Substitution energy, change in volume per atom and gap between filled and empty levels of carbon-doped crystals that contain nitrogen

Given below: substitution energy, change in volume per atom and gap between filled and empty levels of 6 carbon-doped crystals that contain nitrogen. All values were calculated with r2SCAN+D3(BJ), using the unnamed code.

| crystal | crystal structure | defect | substitution energy (eV) | change in volume (%) | gap between filled and empty levels (eV) |
|---|---|---|---|---|---|
| YScInN3 | I4mm | C-doped, cell of 30 atoms | 3.436 | 0.91 | 0.24 |
| ScN | P6_3/mmc | C-doped, cell of 32 atoms | 4.556 | 0.81 | 0.00 |
| ScAlGa4N6 | Cm | C-doped, cell of 36 atoms | 4.413 | 0.76 | 1.29 |
| Ga3AlN4 | P3m1 | C-doped, cell of 32 atoms | 3.710 | 0.69 | 0.00 |
| GaInN2 | Cm | C-doped, cell of 36 atoms | 3.282 | 0.58 | 0.40 |
| AgNO2 | Imm2 | C-doped, cell of 32 atoms | −1.351 | −0.15 | 0.44 |

The change in volume per atom is largest for C-doped YScInN3 (0.91 %) and smallest for C-doped AgNO2 (−0.15 %). In most cases, the crystal with the larger change in volume per atom also has the higher substitution energy. Counterexample: C-doped YScInN3 and C-doped ScAlGa4N6. Change in volume per atom: 0.91 % and 0.76 %. Substitution energy: 3.436 eV and 4.413 eV. So C-doped YScInN3 has the larger change in volume per atom and yet the lower substitution energy. For the 3 crystals that contain scandium, the change in volume per atom averages 0.83 %. For the remaining crystals it averages 0.37 %. Defect energies are given for neutral defects, with atoms exchanged with the pure elements.